For 8 crystals of four elements, volume per atom, minimum optical phonon frequency, maximum zone-centre phonon frequency without LO shift and density were computed at the PBE level using Quantum ESPRESSO and are summarized in the table.

| crystal | structure | volume per atom (Å³) | min. optical phonon at Γ (cm⁻¹) | max. phonon at Γ, no LO shift (cm⁻¹) | density (g/cm³) |
|---|---|---|---|---|---|
| Na5CoSO2 | P4/mmm | 19.3 | 72 | 728.6 | 2.28 |
| BaCa2PbSe | P4/mmm | 38.3 | −69 | 270.8 | 4.36 |
| La2ZnP2Te | P-6m2 | 33.7 | 36 | 417.3 | 4.37 |
| Sc2GaInSe6 | P-3m1 | 26.6 | 27 | 307.4 | 4.67 |
| YScGaN3 | I4mm | 12.4 | −186 | 583.4 | 5.46 |
| Sr2AlSbO6 | Fm-3m | 12.2 | −102 | 774.4 | 5.73 |
| ZrHfGe2O8 | I-4 | 10.7 | 146 | 747.6 | 7.03 |
| Hf2NiPtGe2 | P-4m2 | 18.3 | 104 | 234.1 | 11.41 |

The volume per atom of BaCa2PbSe, 38.3 Å³, is the maximum of the set. The minimum, 10.7 Å³, belongs to ZrHfGe2O8. In most cases the volume per atom is smaller where the density is higher. For La2ZnP2Te and Na5CoSO2 the trend does not hold: La2ZnP2Te has the higher density (4.37 g/cm³, 2.28 g/cm³ for Na5CoSO2), and its volume per atom of 33.7 Å³ is larger than the 19.3 Å³ of Na5CoSO2. La2ZnP2Te is the denser of the two even though its atoms occupy more volume. The reason is mass: its mean atomic mass is 89 u, compared with 26 u for Na5CoSO2, and density equals mean atomic mass divided by volume per atom. Mean volume per atom: 14.1 Å³ for the 3 crystals that contain oxygen, 25.9 Å³ for the rest.

Convention: imaginary phonon frequencies appear as negative numbers in the table. Any such value signals that the structure is not stable as given.